This table gives density, Fermi velocity and formation energy for 13 crystals that contain silver, all values calculated with PBE in GPAW.

| crystal | structure | density (g/cm³) | mean Fermi velocity (×10⁵ m/s) | formation energy (eV/atom) |
|---|---|---|---|---|
| Co2NiAg | Pmm2 | 9.28 | 2.4 | 0.306 |
| CoAg2Ru | Heusler | 10.11 | 2.9 | 0.719 |
| TiCu2Ag | F-43m | 8.02 | 3.0 | 0.061 |
| AgIr | WC type | 15.67 | 3.1 | 0.389 |
| CoAg | R-3m | 9.51 | 3.6 | 0.431 |
| InFeAgPd | F-43m | 9.54 | 4.4 | 0.013 |
| NiCu2Ag | P4mm | 9.27 | 4.6 | 0.112 |
| CuAgIrMo | P3m1 | 12.59 | 5.7 | 0.069 |
| Cd2AgRh | Heusler | 10.14 | 7.0 | -0.089 |
| CdAg2Ge | Heusler | 8.64 | 9.5 | 0.123 |
| Li2AgSn | Heusler | 5.71 | 10.4 | -0.311 |
| GaCu2Ag | F-43m | 8.81 | 11.8 | 0.009 |
| AlCu2Ag | Heusler | 7.66 | 12.4 | -0.076 |

Crystals with a higher formation energy generally have a lower Fermi velocity. Although the formation energy of CdAg2Ge is higher than that of InFeAgPd (0.123 eV/atom against 0.013 eV/atom), its Fermi velocity is higher (9.5 ×10⁵ m/s against 4.4 ×10⁵ m/s). The formation energy averages 0.485 eV/atom among the 3 crystals that contain cobalt and 0.030 eV/atom among the rest.